# Computed mean nearest-neighbour distance, density and formation energy for crystals that contain antimony

The table lists the mean nearest-neighbour distance, density and formation energy of 9 crystals that contain antimony, calculated with PET-OMAD-S in UPET. Mean atomic masses were taken from the chemical formulas, not from the calculations.

```
crystal      structure  mean atomic mass (u)  mean nearest-neighbour distance (Å)  density (g/cm³)  formation energy (eV/atom)
Al2SbAs            R3m                    63                                2.517            4.012                      −0.241
Ga8SbP5N2          R3m                    54                                2.217            4.794                      −0.201
AlGa2SbAs2       I-4m2                    73                                2.500            4.922                      −0.265
B4SbN3            P3m1                    26                                1.672            4.922                      −0.287
In6SbAsP4         C222                    84                                2.584            5.127                      −0.159
AlSb         rock salt                    74                                2.845            5.363                       0.028
ZrZnSb2            R3m                   100                                2.682            5.429                       0.110
Ge2BiSb3Se8       C222                    97                                2.777            6.234                      −0.180
Mo2SbAs          P-6m2                    97                                2.578            9.317                      −0.055
```

Across the table, the formation energy ranged from −0.287 eV/atom for B4SbN3 to 0.110 eV/atom for ZrZnSb2. Where the formation energy was higher, the mean atomic mass was usually higher too.

Against this, AlSb had a higher formation energy than Ge2BiSb3Se8 (0.028 eV/atom and −0.180 eV/atom), while its mean atomic mass was lower (74 u and 97 u). Likewise, Ga8SbP5N2 showed the higher formation energy (−0.201 eV/atom, compared with −0.265 eV/atom for AlGa2SbAs2), while its mean atomic mass was lower (54 u, compared with 73 u).